### Calculated mean nearest-neighbour distance, surface energy and minimum direct gap of films that contain zinc

For this exercise we take 18 films that contain zinc and tabulate their mean nearest-neighbour distance, surface energy and minimum direct gap. Every value was calculated with PBE, using the unnamed code.

```
crystal               crystal structure    film  mean nearest-neighbour distance (Å)  surface energy (J/m²)  minimum direct gap (eV)
MgZn3Cd2O6(100)                      C2  15.2 Å                               2.0021                    0.8                     0.86
ZnCu2PbS4(100)                      I-4   5.5 Å                               2.2941                    0.4                     0.86
ZnGeP2(110)                       I-42d   9.7 Å                               2.3309                    0.7                     1.10
Mg2ZnCdO4(010)                     Amm2  12.0 Å                               1.9825                    0.9                     1.12
Mg2ZnSi3N6(010)                      Cm   4.6 Å                               1.7650                    1.3                     1.21
LiZnP(110)                 half-Heusler   6.1 Å                               2.4365                    0.6                     1.30
ZnCdTeSe(11-20)                     R3m  10.9 Å                               2.5478                    0.3                     1.30
Zn2Cd2Te3Se(11-20)                  R3m   6.7 Å                               2.6355                    0.2                     1.51
ZnCd3Te2Se2(11-20)                 P3m1   8.9 Å                               2.6283                    0.1                     1.51
Mg2Zn3SnSe3S3(10-10)               P31m   6.0 Å                               2.4074                    0.3                     1.57
ZnTe(110)                   zinc blende  10.9 Å                               2.6349                    0.2                     1.61
ZnBe3TeSe2S(010)                     Cm  11.4 Å                               2.2072                    0.6                     1.69
MgZn2O3(010)                       Imm2   9.8 Å                               1.9424                    0.9                     1.77
ZnCd2Se2S(100)                    I-4m2   4.2 Å                               2.4475                    0.2                     1.97
MgZnO2(11-20)                      P3m1   9.9 Å                               1.9462                    1.1                     2.06
Mg4Zn3O7(001)                      C2/m  13.4 Å                               2.0660                    1.2                     2.26
ZnBe3Te2S2(11-20)                   R3m   9.6 Å                               2.2231                    0.3                     2.27
MgZnSeS(11-20)                     P3m1  10.1 Å                               2.3969                    0.3                     2.44
```

The minimum direct gap does not follow the surface energy in any obvious way here.